**Density of states near the Fermi level, outward shift of the neighbours and defect formation energy of point defects in crystals that contain copper**

The table below gives the density of states near the Fermi level, outward shift of the neighbours and defect formation energy of 13 point defects in crystals that contain copper. I calculated all values with PBEsol in the unnamed code.

```
crystal	crystal structure	defect	DOS within 0.4 eV of the Fermi level (states/eV per atom)	mean outward shift of neighbours (Å)	defect formation energy (eV)
La2CoCuO6	R-3	Co-on-Cu antisite, cell of 40 atoms	0.57	-0.05	-1.00
Al7Cu	P2/m	Cu-on-Al antisite (site 5 of 5), cell of 32 atoms	0.38	-0.04	-0.25
CoCuSn2	P-3m1	Cu-on-Co antisite, cell of 36 atoms	0.58	0.06	-0.01
Cu2AgSn	Cmcm	Ag-on-Cu antisite, cell of 32 atoms	0.28	0.04	0.09
Al3CuRu2	P4/mmm	Al-on-Cu antisite, cell of 24 atoms	0.36	0.02	0.38
Al2Ni3Cu3	P-4m2	Cu-on-Ni antisite (site 1 of 3), cell of 32 atoms	0.39	0.01	0.49
Al3Cu2	C2/m	Al-on-Cu antisite, cell of 35 atoms	0.31	0.04	0.66
CuPd2Sn	Pmmm	Sn-on-Cu antisite (next to 2 Cu, 6 Pd and 4 Sn), cell of 32 atoms	0.48	0.08	0.67
Al2CoCu	P4/mmm	Cu-on-Co antisite, cell of 32 atoms	0.40	0.04	0.80
In3Cu8Sn	R3m	Cu vacancy (site 4 of 4), cell of 35 atoms	0.26	-0.03	0.90
CuGeAsSe	R3m	Cu-on-As antisite, cell of 28 atoms	0.25	-0.06	1.06
Zn2NiCu	Pmmm	Zn vacancy, cell of 31 atoms	0.39	-0.04	1.59
Sc3AlCu2	P4/mmm	Sc vacancy (8-fold site), cell of 23 atoms	0.73	0.03	2.23
```

- Among these crystals, the defect formation energy reaches its maximum of 2.23 eV for the Sc vacancy in Sc3AlCu2 and its minimum of −1.00 eV for the Co-on-Cu antisite in La2CoCuO6.
- Sorting the crystals by density of states near the Fermi level does not bring their defect formation energies into any recognizable pattern.
- The 3 crystals that contain cobalt have a mean defect formation energy of −0.07 eV, and the others one of 0.78 eV.

I treat the defects as neutral and give their energies for exchange of atoms with the pure elements.